Results for crystals of three elements: density and lattice thermal conductivity at 300 K

The table lists the calculated density and lattice thermal conductivity at 300 K of 17 crystals of three elements. All values were obtained with PET-OMAD-S+D3(BJ) in UPET 0.3.1.

| crystal | structure | density (g/cm³) | lattice thermal conductivity at 300 K (W/(m K)) |
|---|---|---|---|
| Zn3SeS2 | P3m1 | 4.8 | 18.5 |
| Na3TeF | Pm-3m | 3.7 | 2.1 |
| MgCdS2 | P3m1 | 3.6 | 9.2 |
| Na2HgO2 | I4/mmm | 6.3 | 7.3 |
| MgZnO2 | P6_3mc | 4.3 | 35.4 |
| Mg8Se5S3 | I4/mmm | 3.9 | 8.7 |
| MgAl2O4 | spinel | 3.6 | 34.1 |
| AlInO3 | R3m | 5.9 | 30.2 |
| Mg2SiS4 | spinel | 2.7 | 10.4 |
| Al3InN4 | Pmm2 | 4.6 | 79.2 |
| Na2BrCl | P4/mmm | 2.9 | 3.6 |
| Al3InP4 | Pmm2 | 3.2 | 23.4 |
| Al5GaAs6 | P-4m2 | 4.1 | 34.8 |
| AlInAs2 | P-4m2 | 4.9 | 16.3 |
| Al5GaP6 | P-4m2 | 2.7 | 40.9 |
| Al2GaP3 | P3m1 | 3.0 | 44.0 |
| Be4TeSe3 | P-43m | 4.7 | 62.8 |

For the crystals in the table, the lattice thermal conductivity at 300 K gives no clear indication of the density. With 79.2 W/(m K), Al3InN4 has the highest lattice thermal conductivity at 300 K of all crystals in the table, whereas the lattice thermal conductivity at 300 K of Na3TeF is lowest, at 2.1 W/(m K).